The following table reports calculated values of the formation energy, density and volume per atom for 10 crystals of space group I4/mmm, obtained at the TM level in VASP 6.6.1.

| crystal | formation energy (eV/atom) | density (g/cm³) | volume per atom (Å³) |
|---|---|---|---|
| Sr3Ga2Se6 | -1.297 | 4.89 | 27.04 |
| Sr3Ga2S6 | -1.487 | 3.81 | 23.57 |
| CaNi2Ge2 | -0.566 | 6.27 | 16.03 |
| TaPd2 | -0.413 | 13.93 | 15.65 |
| Pd2W | 0.101 | 14.66 | 14.98 |
| Pd2Mo | 0.063 | 11.42 | 14.97 |
| Ti2N2O | -1.932 | 3.25 | 14.29 |
| V2W | -0.055 | 11.23 | 14.09 |
| Sr3Ga2O6 | -2.534 | 5.48 | 13.73 |
| Ca2VO4 | -2.902 | 3.86 | 11.99 |

At one end of the range of formation energies stands Pd2W with 0.101 eV/atom, at the other Ca2VO4 with -2.902 eV/atom. Taken together, the entries show the formation energy growing with the density in most cases, so that a higher density mostly goes with a higher formation energy. A counterexample is provided by Sr3Ga2O6, whose density is higher than that of Sr3Ga2S6 (5.48 g/cm³ against 3.81 g/cm³) while its formation energy is lower (-2.534 eV/atom against -1.487 eV/atom). A similar density does not guarantee a similar formation energy: Sr3Ga2S6 and Ca2VO4, with 3.81 g/cm³ and 3.86 g/cm³, have formation energies of -1.487 eV/atom and -2.902 eV/atom.